For 11 crystals that contain germanium, the mean nearest-neighbour distance and density were calculated with PBE, using CP2K 2026.2. The results are collected in the table that follows. The mean atomic mass in the table is not a result of the calculations. It follows directly from the chemical formula.

```
crystal     structure  mean nearest-neighbour distance (Å)  mean atomic mass (u)  density (g/cm³)
Si5Ge2           Imma                                 2.39                 40.81            3.178
GeSiC2            R3m                                 1.91                 31.18            4.556
Ge2SiN4            Cc                                 1.80                 32.77            4.917
SiGe4Sn3        P-43m                                 2.56                 84.34            5.016
ZrSiGe2O8        P2/m                                 1.90                 32.71            5.328
CdGe3Te2S2     P4/mmm                                 2.86                 81.20            5.477
GeO2           rutile                                 1.91                 34.88            5.840
GeTe              R3m                                 2.86                100.11            5.843
SiGe5N8          R-3m                                 1.94                 35.95            5.921
Ni8Si7Ge           Pm                                 2.30                 46.17            6.148
TaSiGe4Pb2      P-42m                                 2.55                114.24            6.738
```

Broadly speaking, mean nearest-neighbour distance and mean atomic mass increase together in this table. The tendency does not hold everywhere. For CdGe3Te2S2, the mean nearest-neighbour distance is 2.86 Å, above the 2.55 Å of TaSiGe4Pb2, but the mean atomic mass of CdGe3Te2S2, 81.20 u, is lower than that of TaSiGe4Pb2, 114.24 u.